None of the numbers below were measured. The density of states near the Fermi level and Fermi velocity of these 12 elemental crystals were calculated with PBEsol+SOC in FLEUR. These calculations start from structures that had already been relaxed with another method, PBEsol.

| crystal | DOS within 0.2 eV of the Fermi level (states/eV per atom) | mean Fermi velocity (×10⁵ m/s) |
|---|---|---|
| Cd (hcp) | 0.2 | 13.27 |
| Cu (fcc) | 0.3 | 10.83 |
| Al (fcc) | 0.4 | 15.02 |
| Sn (fcc) | 0.5 | 14.88 |
| Sn (I4/mmm) | 0.5 | 14.94 |
| Os (hcp) | 0.6 | 7.56 |
| Hf (hcp) | 0.8 | 3.39 |
| W (hcp) | 0.9 | 4.88 |
| Ta (bcc) | 1.4 | 5.95 |
| Zr (bcc) | 1.7 | 4.26 |
| V (hcp) | 1.7 | 3.30 |
| Hf (bcc) | 1.8 | 3.97 |

Of all the crystals here, Hf (bcc) has the highest density of states near the Fermi level (1.8 states/eV per atom) and Cd the lowest (0.2 states/eV per atom). There is a clear tendency here for a higher density of states near the Fermi level to come with a lower Fermi velocity. Sn (I4/mmm) and Cu go against this trend. Sn (I4/mmm) has the higher density of states near the Fermi level (0.5 states/eV per atom against 0.3 states/eV per atom), yet its Fermi velocity is higher, at 14.94 ×10⁵ m/s against 10.83 ×10⁵ m/s.